**Crystals of space group Pm that contain nitrogen: Poisson's ratio and shear modulus**

The table lists Poisson's ratio and shear modulus for 11 crystals of space group Pm that contain nitrogen. All values were calculated at the MACE-MPA-0 level with MACE 0.3.16.

```
crystal      Poisson's ratio  shear modulus (GPa)
ZrNb3C2N2             0.3634                 87.4
Si2GeSn3N8            0.3337                 48.5
HfTiMoN3              0.3167                101.2
Si2SnN4               0.3010                 66.2
Zr2HfMoC2N2           0.3004                109.2
TiAl3N4               0.2842                 83.5
Al2Ga2SbN3            0.2737                 35.7
YScAlN3               0.2659                 86.8
Ga5In3N8              0.2627                 71.7
Sc4GaInN6             0.2564                107.7
YScInN3               0.2452                 96.7
```

Of all entries, ZrNb3C2N2 has the highest Poisson's ratio, at 0.3634, and YScInN3 the lowest, at 0.2452. In this table, Poisson's ratio does not follow shear modulus in any clear way. The 3 crystals that contain indium have a mean Poisson's ratio of 0.2548. For the others, the mean is 0.3049.